**Values of band gap and effective electron mass in a set of crystals that contain antimony**

We calculated the band gap and effective electron mass of 9 crystals that contain antimony with GLLB-SC, using GPAW 26.7.0, and list them in the following table. Before the property calculations, each structure was relaxed with r2SCAN+D3(BJ). Unlike the calculated columns, the mean atomic mass comes from the formula.

| crystal | band gap (eV) | electron mass (mₑ) | mean atomic mass (u) |
|---|---|---|---|
| BiSb3Se6 (Cm) | 0.451 | 0.155 | 104.81 |
| Bi3SbTe5S (Cm) | 0.703 | 0.166 | 141.88 |
| ScSbTeSe2 (R3m) | 1.163 | 0.412 | 90.45 |
| SbTeI (P2_1/c) | 1.657 | 0.236 | 125.42 |
| Sb4Se3S3 (Pmn2_1) | 1.819 | 0.425 | 82.01 |
| Bi3SbS6 (Cm) | 1.836 | 0.315 | 94.11 |
| BiSb3S6 (Cm) | 1.996 | 0.340 | 76.66 |
| SbAsS2I2 (P2_1/m) | 2.446 | 0.358 | 85.77 |
| SbAsS2I2 (Pmc2_1) | 2.474 | 0.345 | 85.77 |

Sb4Se3S3 has the largest effective electron mass (0.425 mₑ) and BiSb3Se6 the smallest effective electron mass (0.155 mₑ). A larger effective electron mass mostly goes with a lower mean atomic mass, though not in every case. The trend does not hold for ScSbTeSe2 and BiSb3S6, among others: ScSbTeSe2 has the larger effective electron mass of the two (0.412 mₑ against 0.340 mₑ) but a higher mean atomic mass (90.45 u against 76.66 u). Grouping the crystals by whether they contain bismuth gives a mean effective electron mass of 0.244 mₑ for the 4 that do and 0.355 mₑ for the others.